Values of minimum direct gaps are given for 10 crystals that contain arsenic. They were obtained from LDA calculations run in GPAW. The atomic positions and cell shapes come from an earlier relaxation with r2SCAN. Mean atomic mass: computed from the formula, independent of the calculations.

| crystal | structure | mean atomic mass (u) | minimum direct gap (eV) |
|---|---|---|---|
| InBAsP | Pmn2_1 | 57.9 | 0.184 |
| AsNO | Cc | 35.0 | 3.199 |
| Al5InAs6 | P3m1 | 58.3 | 0.927 |
| Al5InAs5P | Cm | 54.6 | 1.340 |
| GaB2As3 | P3m1 | 52.7 | 0.566 |
| RbAsF6 | R-3 | 34.3 | 5.260 |
| ZnSnAsP | I2_12_12_1 | 72.5 | 0.161 |
| KAs4ClO6 | P6/mmm | 39.2 | 3.272 |
| Al3AuAs2Se2 | P-4m2 | 73.2 | 0.351 |
| MgSnAsP | I2_12_12_1 | 62.2 | 0.733 |

RbAsF6 has the largest minimum direct gap in the table, 5.260 eV. The smallest is that of ZnSnAsP, 0.161 eV. Crystals with a higher mean atomic mass tend to have a smaller minimum direct gap. The trend does not hold for Al5InAs6 relative to GaB2As3: mean atomic mass 58.3 u against 52.7 u, minimum direct gap 0.927 eV against 0.566 eV. The crystal with the higher mean atomic mass thus has the larger minimum direct gap. Within the table, the 4 crystals that contain phosphorus show a mean minimum direct gap of 0.605 eV, compared with 2.262 eV for those that do not.